This table brings together 8 crystals that contain nitrogen and their densities of states near the Fermi level. The numbers come from PBE calculations run in GPAW. Keep in mind that the mean atomic mass column is taken from the formula, not from the calculations.

```
crystal    structure  DOS within 0.2 eV of the Fermi level (states/eV per atom)  mean atomic mass (u)
V4N            Pm-3m                                                       1.29                  43.6
Co3N          P6_322                                                       1.21                  47.7
Ti3MoN2         Imm2                                                       0.70                  44.6
TiMoN         Pmn2_1                                                       0.55                  52.6
TiInN2          C2/m                                                       0.41                  47.7
Zr2AlN      P6_3/mmc                                                       0.38                  55.9
Nb2Mo2CN3       P2/m                                                       0.28                  54.0
YInSb2N4        Pmm2                                                       0.16                  62.9
```

On the whole, crystals with a higher density of states near the Fermi level have a lower mean atomic mass, though not every pair follows this. Not every crystal fits, though. Co3N has a higher density of states near the Fermi level than Ti3MoN2 (1.21 states/eV per atom against 0.70 states/eV per atom), yet a higher mean atomic mass (47.7 u against 44.6 u). The density of states near the Fermi level ranges from 0.16 states/eV per atom for YInSb2N4 up to 1.29 states/eV per atom for V4N.